### Minimum direct gap, electron affinity and ionisation energy for films with (11-20) faces that contain selenium: calculated values

The table below lists minimum direct gap, electron affinity and ionisation energy for 11 films with (11-20) faces that contain selenium, all calculated with LDA in CP2K. For the structures, we relied on a prior relaxation with PBE.

| crystal | crystal structure | film | minimum direct gap (eV) | electron affinity (eV) | ionisation energy (eV) |
|---|---|---|---|---|---|
| MgZn3SeS3(11-20) | R3m | 3.9 Å | 2.9 | 3.4 | 6.337 |
| MgCdSe2(11-20) | P3m1 | 4.3 Å | 2.5 | 3.8 | 6.352 |
| MgZnSeS(11-20) | P3m1 | 8.1 Å | 2.4 | 3.8 | 6.247 |
| MgPbSeS(11-20) | R3m | 8.1 Å | 1.9 | 3.6 | 5.366 |
| ZnCdSeS(11-20) | P3m1 | 6.1 Å | 1.9 | 4.2 | 6.062 |
| Zn5Te2Se2S(11-20) | R3m | 6.2 Å | 1.8 | 3.9 | 5.663 |
| CdPbTeSe(11-20) | R3m | 8.7 Å | 1.7 | 3.8 | 5.304 |
| MgZnSe2(11-20) | R3m | 16.6 Å | 1.7 | 4.3 | 5.984 |
| ZnCdSe2(11-20) | R3m | 16.8 Å | 1.0 | 4.7 | 5.725 |
| SnPb4Se5(11-20) | R-3m | 8.7 Å | 0.9 | 4.0 | 4.869 |
| Sn2TeSe(11-20) | R-3m | 8.8 Å | 0.7 | 4.2 | 4.896 |

The highest ionisation energy in the table belongs to MgCdSe2(11-20) (6.352 eV), the lowest to SnPb4Se5(11-20) (4.869 eV). As a rule, crystals with a higher ionisation energy here also have a larger minimum direct gap, though not every pair follows it. Look at MgZnSe2(11-20) and MgPbSeS(11-20) to see that the rule is not strict: MgZnSe2(11-20) has a higher ionisation energy (5.984 eV against 5.366 eV), but a smaller minimum direct gap (1.7 eV against 1.9 eV).